### Calculated band gaps for crystals of space group Cm

Here are 15 crystals of space group Cm. The columns show band gaps. These are calculated values. The method is LDA, and the program is GPAW. A separate method was used for the structures. They were relaxed with PBEsol first. The mean atomic mass is known from the formula alone. The calculations do not produce it.

```json
[
  {"crystal": "Y2SiGeO7", "mean atomic mass (u)": 35.50, "band gap (eV)": 4.40},
  {"crystal": "AlGa4BN6", "mean atomic mass (u)": 33.39, "band gap (eV)": 2.61},
  {"crystal": "AlGa4As4P", "mean atomic mass (u)": 63.65, "band gap (eV)": 0.87},
  {"crystal": "Cu4I3Cl", "mean atomic mass (u)": 83.79, "band gap (eV)": 0.71},
  {"crystal": "Al3GaSb4", "mean atomic mass (u)": 79.71, "band gap (eV)": 0.67},
  {"crystal": "AlGa4BP6", "mean atomic mass (u)": 41.88, "band gap (eV)": 0.60},
  {"crystal": "Y2AlGaAs4", "mean atomic mass (u)": 71.78, "band gap (eV)": 0.34},
  {"crystal": "Ga4SbP3", "mean atomic mass (u)": 61.70, "band gap (eV)": 0.23},
  {"crystal": "AlGa4BAs6", "mean atomic mass (u)": 63.85, "band gap (eV)": 0.17},
  {"crystal": "CoNiPt6Si8", "mean atomic mass (u)": 94.55, "band gap (eV)": 0.00},
  {"crystal": "Sn2TeS", "mean atomic mass (u)": 99.27, "band gap (eV)": 0.00},
  {"crystal": "GeSnPb3C3", "mean atomic mass (u)": 106.12, "band gap (eV)": 0.00},
  {"crystal": "AlIn5Sb4As2", "mean atomic mass (u)": 103.16, "band gap (eV)": 0.00},
  {"crystal": "TaNb3As2P2", "mean atomic mass (u)": 83.93, "band gap (eV)": 0.00},
  {"crystal": "Ta3Nb2P5", "mean atomic mass (u)": 88.35, "band gap (eV)": 0.00}
]
```

- Here the band gap drops steadily: AlGa4BN6 2.61 eV, AlGa4BP6 0.60 eV, AlGa4BAs6 0.17 eV. The only change is one element, going down its group.
- The band gap and the mean atomic mass tend to move in opposite directions. A larger band gap usually comes with a lower mean atomic mass.
- Not every pair fits. Cu4I3Cl has the larger band gap, 0.71 eV compared with 0.23 eV for Ga4SbP3. Its mean atomic mass, 83.79 u, is higher than the 61.70 u of Ga4SbP3.

Not all of these crystals may be possible to make. Calculations of this kind cannot tell. Some are known only on paper.